This table covers 13 crystals of two elements. Listed are minimum optical phonon frequency, band gap and maximum zone-centre phonon frequency without LO shift, calculated at the vdW-DF3-opt1 level with Quantum ESPRESSO 7.5.

```
crystal	structure	min. optical phonon at Γ (cm⁻¹)	band gap (eV)	max. phonon at Γ, no LO shift (cm⁻¹)
SiO2	Pa-3	324	4.3	804
SrC2	C2/m	62	2.3	1886
MgC2	C2/m	154	2.3	1908
CaC2	C2/m	94	2.1	1895
BaC2	C2/m	40	2.0	1864
WO3	P4/nmm	-159	0.6	1037
HfSe2	CdI2 type	94	0.4	216
InN	wurtzite	84	0.0	561
Ti3Sn	Cu3Au type	161	0.0	243
TiS	NiAs type	250	0.0	356
SiTe2	Ibam	48	0.0	392
Pd2Si	antifluorite	187	0.0	318
Pt2Si	antifluorite	158	0.0	326
```

Band gap and maximum zone-centre phonon frequency without LO shift tend to rise together: where band gap is larger, maximum zone-centre phonon frequency without LO shift is usually higher. The tendency does not hold for HfSe2 and InN. With band gap values of 0.4 eV and 0.0 eV, the maximum zone-centre phonon frequency without LO shift of HfSe2 is lower: 216 cm⁻¹ against 561 cm⁻¹. Values of maximum zone-centre phonon frequency without LO shift range from 216 cm⁻¹ for HfSe2 to 1908 cm⁻¹ for MgC2. Averaged over the 4 crystals that contain carbon, maximum zone-centre phonon frequency without LO shift is 1888 cm⁻¹. Over the other crystals it is 473 cm⁻¹. A negative value in the phonon column marks an imaginary frequency. This means the structure does not hold in this form.